## A comparison of band gaps across crystals of two elements

Calculations with r2SCAN+D3(BJ) in the unnamed code provide the band gaps of the 15 crystals of two elements shown in the table below. These calculations start from structures that had already been relaxed with PBEsol. It should be kept in mind that the mean atomic mass is determined by the formula, not by the calculations.

| crystal | structure | band gap (eV) | mean atomic mass (u) |
|---|---|---|---|
| Si3N4 | I-43d | 4.7 | 20 |
| Si3N4 | Fd-3m | 4.0 | 20 |
| Nb2O5 | Pmmn | 2.7 | 38 |
| Ge3N4 | Fd-3m | 2.7 | 39 |
| Ge3N4 | I-43d | 2.4 | 39 |
| Ge3N4 | P6_3/m | 2.6 | 39 |
| Zr3N4 | Fd-3m | 0.9 | 47 |
| TbAl4 | Imma | 0.0 | 53 |
| Sn3N4 | Fd-3m | 0.9 | 59 |
| Ta2O5 | Pmmn | 2.8 | 63 |
| Hf3N4 | Fd-3m | 1.3 | 84 |
| ZnTe | zinc blende | 1.9 | 96 |
| ErNb | WC type | 0.0 | 130 |
| Hf2Pd | I4/mmm | 0.0 | 154 |
| ErHf | WC type | 0.0 | 173 |

The mean atomic mass and the band gap move in opposite directions in most cases, though not in every pair of crystals. Ta2O5 departs from this tendency. Its mean atomic mass is higher than that of Ge3N4 (I-43d) (63 u against 39 u), yet its band gap is larger (2.8 eV against 2.4 eV). In the series Si3N4 (Fd-3m) 4.0 eV, Ge3N4 (Fd-3m) 2.7 eV, Sn3N4 0.9 eV, a single element is replaced by the next one down its group, and the band gap falls at each step.